### Calculated formation energy, lattice parameter a and band gap of crystals of space group R3c

The table below lists the formation energy, lattice parameter a and band gap of 7 crystals of space group R3c, all of which were calculated with AM05 in SIESTA.

```
crystal,formation energy (eV/atom),a (Å),band gap (eV)
GaInO3,-1.6967,5.3064,1.471
AlInO3,-2.2575,5.1779,2.228
LuGaO3,-2.6900,5.3613,3.266
AlGaO3,-2.4371,4.9211,3.656
LiTaO3,-2.7453,5.1750,3.658
ScGaO3,-2.6907,5.1959,3.707
LuAlO3,-3.3029,5.2279,5.146
```

The two ends of the range of band gap are LuAlO3, with the largest band gap of 5.146 eV, and GaInO3, with the smallest band gap of 1.471 eV. In most cases, the crystals with a higher formation energy are the ones whose band gap is smaller, so the two properties tend to change in opposite directions. AlGaO3 does not follow this trend, however: its formation energy is higher than that of LuGaO3 (-2.4371 eV/atom against -2.6900 eV/atom), yet its band gap, 3.656 eV, is larger than the 3.266 eV of LuGaO3.